The defect formation energy and gap between filled and empty levels shown below for 15 point defects in crystals that contain sulfur were calculated with PBE+D3(BJ), with every run done in SIESTA 5.4.2.

```
crystal      crystal structure                                                                      defect  defect formation energy (eV)  gap between filled and empty levels (eV)
Mg3HgSeS3                   Pm                                                Hg vacancy, cell of 31 atoms                         2.526                                     1.134
Ga2SeS                   P-3m1                                            S interstitial, cell of 33 atoms                         0.228                                     1.060
Al4SeS3                   P3m1                                   S vacancy (site 1 of 3), cell of 31 atoms                         3.968                                     0.835
Ga8Te3Se3S2               P3m1                                  Te vacancy (site 1 of 3), cell of 47 atoms                         1.399                                     0.426
Ga4Te3S                   P3m1  Te-on-S antisite, −2% biaxial strain in the (0001) plane, cell of 32 atoms                         0.700                                     0.396
Bi4Te3S3                  P2/m                            S-on-Te antisite (3-fold site), cell of 30 atoms                        -0.343                                     0.332
Sb4Te5S                     P1                            S-on-Te antisite (site 4 of 5), cell of 30 atoms                        -0.329                                     0.315
Sn2SeS3                   P3m1    S interstitial, +1% biaxial strain in the (0001) plane, cell of 25 atoms                         1.253                                     0.111
SnSeS                     P3m1                                         Sn-on-Se antisite, cell of 27 atoms                         1.263                                     0.000
Ga4Se3S                   P3m1                                  Ga vacancy (site 1 of 4), cell of 31 atoms                         2.745                                     0.000
Sb6Te8S                   C2/m                                           Te interstitial, cell of 31 atoms                         2.670                                     0.000
Ga2TeS2                 I4_1md                                           Ga interstitial, cell of 31 atoms                         1.834                                     0.000
Al4TeSeS2                 P3m1                                  Al vacancy (site 4 of 4), cell of 31 atoms                         0.691                                     0.000
SbSI                      Pnma                                           Li interstitial, cell of 25 atoms                        -0.658                                     0.000
GaInS2                  P6_3mc      In vacancy, +1.5% biaxial strain in the (0001) plane, cell of 31 atoms                         3.312                                     0.000
```

Set against the gap between filled and empty levels, the defect formation energy of these crystals shows no evident trend. The Li interstitial in SbSI and the S vacancy in Al4SeS3 mark the lower and upper limits of the defect formation energy, with -0.658 eV and 3.968 eV respectively. Here the defects carry no charge, and the energies refer to atoms taken from or given to the pure elements.